Data brief on silicon vacancies: outward shift of the neighbours and defect formation energy

The table lists 9 silicon vacancies with their outward shift of the neighbours and defect formation energy. I calculated all values with PET-OMAD-S in UPET 0.3.1.

| crystal | crystal structure | defect | mean outward shift of neighbours (Å) | defect formation energy (eV) |
|---|---|---|---|---|
| WSiC2 | P3m1 | Si vacancy, cell of 35 atoms | 0.17 | 3.99 |
| NbSi2 | I4/mmm | Si vacancy, cell of 26 atoms | 0.02 | 2.72 |
| TaSiAs | P4/nmm | Si vacancy, cell of 23 atoms | −0.04 | 1.94 |
| Pt2Si | P31m | Si vacancy (site 2 of 2), cell of 26 atoms | −0.05 | 2.73 |
| Si7Ge | I-42m | Si vacancy (site 3 of 3), cell of 31 atoms | −0.33 | 3.25 |
| Si2GeSn | P-4m2 | Si vacancy, +2% biaxial strain in the (001) plane, cell of 31 atoms | −0.33 | 1.78 |
| SiGe7 | Amm2 | Si vacancy, cell of 31 atoms | −0.36 | 2.20 |
| Si | C2/m | Si vacancy (site 3 of 4), cell of 31 atoms | −0.43 | 2.52 |
| Si9Ge | R3m | Si vacancy (site 6 of 9), cell of 39 atoms | −0.48 | 3.02 |

Of all entries, the Si vacancy in WSiC2 shows the highest defect formation energy, 3.99 eV. At the other end is the Si vacancy in Si2GeSn, with 1.78 eV. Sorting by outward shift of the neighbours does not bring the defect formation energy into any recognisable order.

The defects are neutral, and their energies are for atoms exchanged with the pure elements.